For each of 10 point defects in crystals that contain aluminium, the maximum shift of a host atom and outward shift of the neighbours were calculated with EAM, using LAMMPS, and are entered in the table.

```json
[
  {"crystal": "Al2Cu", "crystal structure": "Cmmm", "defect": "Al-on-Cu antisite, cell of 36 atoms", "max. shift of a host atom (Å)": 0.11, "mean outward shift of neighbours (Å)": 0.041},
  {"crystal": "Al5Ag2", "crystal structure": "R-3m", "defect": "Al vacancy (site 2 of 3), cell of 27 atoms", "max. shift of a host atom (Å)": 0.11, "mean outward shift of neighbours (Å)": -0.054},
  {"crystal": "Al2Co", "crystal structure": "CdI2 type", "defect": "Co-on-Al antisite, cell of 27 atoms", "max. shift of a host atom (Å)": 0.09, "mean outward shift of neighbours (Å)": 0.040},
  {"crystal": "AlCu6Ag7", "crystal structure": "Pm", "defect": "Cu vacancy (site 6 of 6), cell of 27 atoms", "max. shift of a host atom (Å)": 0.08, "mean outward shift of neighbours (Å)": -0.023},
  {"crystal": "Al7Cu", "crystal structure": "C2/m", "defect": "Cu-on-Al antisite (site 3 of 4), cell of 32 atoms", "max. shift of a host atom (Å)": 0.08, "mean outward shift of neighbours (Å)": -0.050},
  {"crystal": "Al3Ag", "crystal structure": "Cu3Au type", "defect": "Ag vacancy, cell of 31 atoms", "max. shift of a host atom (Å)": 0.07, "mean outward shift of neighbours (Å)": -0.070},
  {"crystal": "ZrAl3", "crystal structure": "I4/mmm", "defect": "Al-on-Zr antisite, cell of 36 atoms", "max. shift of a host atom (Å)": 0.06, "mean outward shift of neighbours (Å)": -0.048},
  {"crystal": "Al", "crystal structure": "P6_3/mmc", "defect": "Al vacancy (site 1 of 2), cell of 47 atoms", "max. shift of a host atom (Å)": 0.06, "mean outward shift of neighbours (Å)": -0.049},
  {"crystal": "AlCu", "crystal structure": "P4/mmm", "defect": "Cu vacancy, +1.5% biaxial strain in the (001) plane, cell of 31 atoms", "max. shift of a host atom (Å)": 0.05, "mean outward shift of neighbours (Å)": -0.010},
  {"crystal": "AlCo", "crystal structure": "CsCl type", "defect": "Co vacancy, cell of 31 atoms", "max. shift of a host atom (Å)": 0.04, "mean outward shift of neighbours (Å)": -0.039}
]
```

No clear trend links the maximum shift of a host atom to the outward shift of the neighbours here. The largest outward shift of the neighbours in the table is that of the Al-on-Cu antisite in Al2Cu (0.041 Å), the smallest that of the Ag vacancy in Al3Ag (-0.070 Å).